Here are 8 crystals of space group P3m1 that contain sulfur with their Young's modulus, Poisson's ratio and lattice parameter a. None of these numbers were measured. They come from r2SCAN+D3(BJ) calculations run in the unnamed code.

```
crystal    Young's modulus (GPa)  Poisson's ratio  a (Å)
Ga4TeSeS2                     50             0.24   3.76
WMoSe3S                       95             0.21   3.27
Al4TeSeS2                     47             0.24   3.74
GeSeS                         61             0.24   3.50
Ga4TeSe2S                     48             0.24   3.80
In4TeSeS2                     39             0.26   4.03
W4TeS7                       106             0.21   3.21
WMoSe2S2                      99             0.21   3.23
```

The Young's modulus ranges from 39 GPa for In4TeSeS2 up to 106 GPa for W4TeS7. As a rule, the lattice parameter a goes down as the Young's modulus goes up. It is a tendency, not a law. Ga4TeSeS2 and Al4TeSeS2 go against the trend. The Young's modulus is 50 GPa for Ga4TeSeS2 and 47 GPa for Al4TeSeS2. But the lattice parameter a is 3.76 Å for Ga4TeSeS2 and 3.74 Å for Al4TeSeS2, so it is larger for Ga4TeSeS2. 3 crystals in the table contain tungsten. Their mean Young's modulus is 100 GPa. For the rest, it is 49 GPa.

Not every crystal here may be possible to make. Calculations of this kind cannot settle that, and some of these crystals exist only on paper.